I calculated the effective hole mass, minimum direct gap and volume per atom of 10 crystals that contain indium with PW91 in SIESTA and list the results in the table below. I list the mean atomic mass for reference. It follows from the chemical formula rather than from the calculations.

\begin{tabular}{lrrrr}
\hline
crystal & mean atomic mass (u) & hole mass (mₑ) & minimum direct gap (eV) & volume per atom (Å³) \\
\hline
InAgPt3O8 (R3m) & 71.99 & 2.78 & 0.5 & 13.309 \\
GaInO3 (R3c) & 46.51 & 1.55 & 1.3 & 11.636 \\
AlInB2N4 (P3m1) & 27.43 & 0.81 & 0.9 & 9.548 \\
InBN2 (R3m) & 38.41 & 0.31 & 0.8 & 10.903 \\
GaInP2 (R3m) & 61.62 & 0.13 & 0.5 & 24.059 \\
Ga2InP3 (Cmc2\_1) & 57.86 & 0.19 & 0.9 & 22.954 \\
AlInO3 (R3c) & 37.96 & 2.90 & 2.2 & 10.556 \\
AlInCu2O4 (P2/m) & 41.61 & 1.24 & 1.0 & 12.241 \\
Ga5In3N8 (Pm) & 50.32 & 0.22 & 0.6 & 13.458 \\
GaInCu2O4 (P2/m) & 46.95 & 1.23 & 0.4 & 12.884 \\
\hline
\end{tabular}

In general, the mean atomic mass is higher where the volume per atom is larger, although the trend is not strict. Compare Ga2InP3 and InAgPt3O8. The volume per atom of Ga2InP3 is larger (22.954 Å³ against 13.309 Å³), but its mean atomic mass is lower (57.86 u against 71.99 u), contrary to the tendency. I find the largest volume per atom for GaInP2 and the smallest for AlInB2N4, at 24.059 Å³ and 9.548 Å³ respectively.